So we have 7 crystals that contain zinc. For each, the table shows the elastic constant C12, density, Poisson's ratio and volume per atom, calculated with Stillinger-Weber. The code was LAMMPS 22 Jul 2025.

\begin{tabular}{lrrrrr}
\hline
crystal & structure & C12 (GPa) & density (g/cm³) & Poisson's ratio & volume per atom (Å³) \\
\hline
Zn3Hg3Te5Se & P3m1 & 37.92 & 7.02 & 0.3407 & 29.85 \\
ZnHgSeS & P3m1 & 52.44 & 6.58 & 0.3233 & 23.77 \\
Zn4Te3Se & P3m1 & 50.20 & 5.58 & 0.3226 & 26.92 \\
Zn2CdHgSe4 & R3m & 44.79 & 6.26 & 0.3091 & 25.18 \\
Zn3Cd2Te2Se3 & R3m & 44.06 & 5.66 & 0.3075 & 26.80 \\
CdZnS2 & P-4m2 & 39.45 & 4.53 & 0.3029 & 22.16 \\
Zn2Cd3SeS4 & R3m & 46.18 & 4.83 & 0.2772 & 23.22 \\
\hline
\end{tabular}

The density runs from 4.53 g/cm³ for CdZnS2 up to 7.02 g/cm³ for Zn3Hg3Te5Se. Put the density next to the Poisson's ratio. Mostly, when one goes up, so does the other. Here's an exception. The density of Zn2CdHgSe4, 6.26 g/cm³, is higher than the 5.58 g/cm³ of Zn4Te3Se. Even so, the Poisson's ratio of Zn2CdHgSe4 is lower: 0.3091, where Zn4Te3Se has 0.3226.